Distance to the site's neighbours and change in volume per atom of silicon-doped crystals

This table gives 9 silicon-doped crystals with their distance to the site's neighbours and change in volume per atom, calculated in the unnamed code with r2SCAN+SOC.

| crystal | crystal structure | defect | mean distance to neighbours (Å) | change in volume (%) |
|---|---|---|---|---|
| ZnSnAs2 | I-42d | Si-doped, cell of 32 atoms | 2.40 | -1.980 |
| AgInTe2 | P-4m2 | Si-doped, cell of 32 atoms | 2.61 | -0.934 |
| Pd | fcc | Si-doped, cell of 27 atoms | 2.71 | -0.799 |
| TiAlCu2 | Heusler | Si-doped, cell of 32 atoms | 2.55 | -0.599 |
| MgGeP2 | I-42d | Si-doped, cell of 40 atoms | 2.26 | -0.567 |
| Nb2GaC | P6_3/mmc | Si-doped, cell of 32 atoms | 2.96 | -0.515 |
| GaMo2C | P6_3/mmc | Si-doped, cell of 32 atoms | 2.86 | -0.439 |
| CdSnAs2 | P-4m2 | Si-doped, cell of 32 atoms | 2.57 | -0.352 |
| CuSbS2 | Pnma | Si-doped, cell of 32 atoms | 2.43 | -0.299 |

Of all entries, Si-doped CuSbS2 has the largest change in volume per atom, -0.299 %, and Si-doped ZnSnAs2 the smallest change in volume per atom, -1.980 %. Change in volume per atom and distance to the site's neighbours are not clearly related here.